Calculated effective electron mass and volume per atom for 8 crystals of space group Pmmn that contain germanium (r2SCAN, VASP 6.6.1).

```
crystal    electron mass (mₑ)  volume per atom (Å³)
Rb3AuGe4                0.582                  33.2
K3AuGe4                 0.577                  30.3
Hf2GeSnO8               0.420                  11.6
Cs3AuGe4                0.692                  36.7
Cs3AgGe4                0.633                  37.0
SiGe2SnO8               0.282                   9.6
Cs3CuGe4                0.625                  35.6
SiGeSn2O8               0.263                  10.3
```

Range of effective electron mass: from 0.263 mₑ for SiGeSn2O8 up to 0.692 mₑ for Cs3AuGe4. Where the effective electron mass is larger, the volume per atom tends to be larger as well. Compare Cs3AuGe4 with Cs3AgGe4: Cs3AuGe4 has the larger effective electron mass (0.692 mₑ against 0.633 mₑ) but the smaller volume per atom (36.7 Å³ against 37.0 Å³). Replacing one element by the next one down its group raises the effective electron mass each time: Cs3CuGe4 0.625 mₑ, Cs3AgGe4 0.633 mₑ, Cs3AuGe4 0.692 mₑ.